# Worked example: band gap, Young's modulus and volume per atom for crystals that contain sulfur

This exercise uses calculated data for 7 crystals that contain sulfur. The table gives band gap, Young's modulus and volume per atom, obtained with r2SCAN+rVV10 in the unnamed code.

```
crystal  structure  band gap (eV)  Young's modulus (GPa)  volume per atom (Å³)
TiSiS4       P-4m2            1.0                   44.3                 22.12
W2Te3S          Cm            0.8                   77.5                 23.97
CrCu2S4      P-42m            0.4                   46.7                 19.84
Ge2SeS      Pmc2_1            1.2                   52.7                 22.39
SiPbS4       P-4m2            0.9                   41.7                 23.83
W4Te3S5         Cm            0.9                   84.9                 21.04
SiGeS4       P-4m2            1.7                   52.7                 21.52
```

The Young's modulus ranges from 41.7 GPa for SiPbS4 to 84.9 GPa for W4Te3S5. So W4Te3S5 has the highest value, and SiPbS4 has the lowest. Sorting by the volume per atom does not put the Young's modulus in any clear order. The two quantities appear unrelated here. The mean Young's modulus depends on the group. It is 46.2 GPa for the 3 crystals that contain silicon. It is 65.5 GPa for those that do not.